This table lists the net spin moment per atom and density of states near the Fermi level of 11 crystals that contain cobalt. All values were calculated with LAK in VASP.

```
crystal                net moment per atom (μB)  DOS within 0.2 eV of the Fermi level (states/eV per atom)
LiCo3C (Pm-3m)                             1.03                                                        0.3
Co2NiIr (P3m1)                             1.33                                                        0.8
MnCo2Si (Heusler)                          1.25                                                        0.3
Ba2CoMoO6 (Fm-3m)                          0.30                                                        0.5
AlCoPt (half-Heusler)                      0.75                                                        1.2
CoRu3 (Pmm2)                               0.36                                                        0.9
GaCo3N (Pm-3m)                             0.76                                                        0.4
CoNi2Pt (C2/m)                             1.01                                                        0.8
CoNi3 (Cu3Au type)                         1.10                                                        1.4
AlCo (P6/mmm)                              0.80                                                        0.5
GaCo (P6/mmm)                              0.81                                                        0.4
```

Which crystal has the largest net spin moment per atom? It is Co2NiIr, at 1.33 μB. The smallest belongs to Ba2CoMoO6, at 0.30 μB. In this table, knowing the density of states near the Fermi level of a crystal tells you little about its net spin moment per atom. The two are not clearly linked. Look at the 3 crystals that contain nickel. On average their net spin moment per atom is 1.15 μB. For all the others it is 0.76 μB.